Here we turn to 8 crystals that contain hafnium, whose Poisson's ratio, mean nearest-neighbour distance, density and formation energy were calculated with PET-MAD-S 1.6. All calculations were made in UPET 0.3.1, and the table below sets out the results.

| crystal | structure | Poisson's ratio | mean nearest-neighbour distance (Å) | density (g/cm³) | formation energy (eV/atom) |
|---|---|---|---|---|---|
| HfTaW2N4 | Cm | 0.23 | 2.18 | 15.3 | −0.9401 |
| Hf2Ti2CN3 | R-3m | 0.23 | 2.19 | 9.7 | −1.7421 |
| HfTiSiC | Pmc2_1 | 0.24 | 2.24 | 8.5 | −0.4385 |
| HfNbN2 | Pmm2 | 0.20 | 2.26 | 11.0 | −1.5204 |
| ZrHfN2 | P3m1 | 0.19 | 2.27 | 10.5 | −1.9502 |
| Zr3Hf3C5N | P31m | 0.24 | 2.31 | 9.7 | −1.0603 |
| HfVSi2 | Pmmm | 0.31 | 2.62 | 7.8 | −0.2868 |
| HfTiGe2 | P2_1/m | 0.28 | 2.63 | 9.0 | −0.6445 |

The Poisson's ratio tends to follow the formation energy. Crystals whose formation energy is higher mostly show a higher Poisson's ratio, though not in every case. The tendency does not hold for HfTaW2N4 and Zr3Hf3C5N. Here the crystal with the higher formation energy, HfTaW2N4 (−0.9401 eV/atom against −1.0603 eV/atom), has the lower Poisson's ratio: 0.23 against 0.24. If we separate the 5 crystals that contain nitrogen from the rest, the mean Poisson's ratio is 0.22 in the first group and 0.28 in the second. Of all the crystals in the table, HfVSi2 has the highest Poisson's ratio, 0.31, and ZrHfN2 the lowest, 0.19.